## Crystals of space group Pm-3m that contain bromine: Poisson's ratio, bulk modulus, Young's modulus and band gap

This table holds Poisson's ratio, bulk modulus, Young's modulus and band gap for 7 crystals of space group Pm-3m that contain bromine. The values come from PBE calculations run in SIESTA.

\begin{tabular}{lrrrr}
\hline
crystal & Poisson's ratio & bulk modulus (GPa) & Young's modulus (GPa) & band gap (eV) \\
\hline
Li4IBr3 & 0.23 & 25.72 & 42 & 4.750 \\
Li4I3Br & 0.23 & 23.12 & 38 & 4.300 \\
Na4Br3F & 0.26 & 22.43 & 33 & 4.220 \\
Cu4Br3Cl & 0.41 & 51.60 & 29 & 0.299 \\
GaBi3Br3 & 0.39 & 37.34 & 24 & 0.000 \\
K4H3Br & 0.23 & 13.92 & 22 & 3.250 \\
K4HBr3 & 0.27 & 13.78 & 19 & 3.331 \\
\hline
\end{tabular}

Crystals with a higher Poisson's ratio mostly have a smaller band gap. Compare Na4Br3F with K4H3Br. With 0.26, Na4Br3F has a higher Poisson's ratio than K4H3Br (0.23), and still its band gap of 4.220 eV is larger than that of K4H3Br, which is 3.250 eV.